**Crystals that contain tungsten, calculated density of states near the Fermi level and volume per atom**

In the table below, 8 crystals that contain tungsten are listed together with their density of states near the Fermi level and volume per atom, which were calculated with MS2 using VASP. The values of the mean atomic mass follow directly from the chemical formula and are not calculated results.

| crystal | structure | mean atomic mass (u) | DOS within 0.2 eV of the Fermi level (states/eV per atom) | volume per atom (Å³) |
|---|---|---|---|---|
| Ti2WCN2 | P3m1 | 53.3 | 0.43 | 9.83 |
| TiWO4 | I-4m2 | 49.3 | 0.30 | 10.92 |
| HfWCN | P4/mmm | 97.1 | 0.50 | 10.98 |
| TiW2Si2C5 | R3m | 53.2 | 0.41 | 11.79 |
| CuW | P4/nmm | 123.7 | 0.55 | 13.65 |
| TaW2MoP4 | Amm2 | 96.1 | 0.37 | 14.60 |
| W3Mo2 | Fmmm | 148.7 | 0.50 | 15.67 |
| TiTaW2 | P4/mmm | 149.1 | 1.19 | 16.01 |

Of the crystals listed, TiTaW2 has the highest density of states near the Fermi level, at 1.19 states/eV per atom, and TiWO4 the lowest, at 0.30 states/eV per atom. Crystals with a higher mean atomic mass mostly have a higher density of states near the Fermi level as well. TaW2MoP4 and Ti2WCN2 run against this tendency. Although TaW2MoP4 has the higher mean atomic mass (96.1 u, compared with 53.3 u for Ti2WCN2), its density of states near the Fermi level of 0.37 states/eV per atom is lower than the 0.43 states/eV per atom of Ti2WCN2. A similar mean atomic mass does not imply a similar density of states near the Fermi level: W3Mo2 and TiTaW2, at 148.7 u and 149.1 u, have a density of states near the Fermi level of 0.50 states/eV per atom and 1.19 states/eV per atom respectively.